This entry collects 10 titanium-doped crystals that contain phosphorus. For each one, the change in volume per atom and distance to the site's neighbours were calculated with r2SCAN, and the runs were done in VASP.

```
crystal     crystal structure                      defect  change in volume (%)  mean distance to neighbours (Å)
NbP2                     C2/m  Ti-doped, cell of 36 atoms                  -0.4                           2.5850
TaWMoP3                  P3m1  Ti-doped, cell of 24 atoms                  -0.3                           2.5080
TaNbP2                   Imm2  Ti-doped, cell of 36 atoms                  -0.2                           2.5200
TaNb3As2P2                 Cm  Ti-doped, cell of 24 atoms                  -0.2                           2.5599
Nb2AsP                     Cm  Ti-doped, cell of 24 atoms                  -0.2                           2.5672
NbP                    I4_1md  Ti-doped, cell of 36 atoms                  -0.1                           2.5246
Al5As2P3                  R3m  Ti-doped, cell of 30 atoms                   0.7                           2.4706
Al3As2P                  Imm2  Ti-doped, cell of 30 atoms                   0.8                           2.4925
AlGa4InP6                P3m1  Ti-doped, cell of 36 atoms                   1.0                           2.4216
Ga2InP3                  P3m1  Ti-doped, cell of 24 atoms                   1.2                           2.4375
```

As a rough rule in this set, the larger the change in volume per atom, the smaller the distance to the site's neighbours, with some pairs breaking the pattern. Ti-doped TaNb3As2P2 runs against this trend. Its change in volume per atom is larger than that of Ti-doped TaWMoP3 (-0.2 % against -0.3 %), yet its distance to the site's neighbours is larger (2.5599 Å against 2.5080 Å). The largest change in volume per atom in the table belongs to Ti-doped Ga2InP3, at 1.2 %. At the other end, Ti-doped NbP2 has the smallest change in volume per atom, at -0.4 %. A mean change in volume per atom of -0.2 % is found for the 5 crystals that contain niobium, against 0.7 % for the remaining ones.